The following 7 crystals of space group P4/mmm that contain nitrogen are shown with lattice parameter a, density and formation energy. The calculations used r2SCAN+D3(BJ)-ATM and were run in the unnamed code. The mean atomic mass was not calculated with the other values. It is taken from the formula.

<table>
<tr><th>crystal</th><th>mean atomic mass (u)</th><th>a (Å)</th><th>density (g/cm³)</th><th>formation energy (eV/atom)</th></tr>
<tr><td>Ti3NbN4</td><td>36.6</td><td>3.03</td><td>6.22</td><td>-1.7848</td></tr>
<tr><td>Zr3NbN4</td><td>52.8</td><td>3.20</td><td>7.52</td><td>-1.7843</td></tr>
<tr><td>ScAlN2</td><td>25.0</td><td>3.04</td><td>4.18</td><td>-1.6789</td></tr>
<tr><td>ZrNbCN</td><td>52.5</td><td>3.21</td><td>7.46</td><td>-1.2407</td></tr>
<tr><td>NbV3N4</td><td>37.7</td><td>2.97</td><td>6.81</td><td>-1.1466</td></tr>
<tr><td>ScInN2</td><td>46.9</td><td>3.22</td><td>6.52</td><td>-1.0591</td></tr>
<tr><td>NbMo3N4</td><td>54.6</td><td>3.07</td><td>8.89</td><td>-0.3955</td></tr>
</table>

Of these crystals, NbMo3N4 has the highest density, at 8.89 g/cm³. ScAlN2 has the lowest density, at 4.18 g/cm³. Where the mean atomic mass is higher, the density is mostly higher as well. ScInN2 and NbV3N4 go against this. The mean atomic mass of ScInN2 is higher, 46.9 u against 37.7 u. Yet its density is lower, 6.52 g/cm³ against 6.81 g/cm³. The atoms of ScInN2 are heavier on average than those of NbV3N4. Yet ScInN2 is the less dense crystal. Its atoms take more room, 12.0 Å³ against 9.2 Å³. Since density is mean atomic mass divided by volume per atom, this explains it.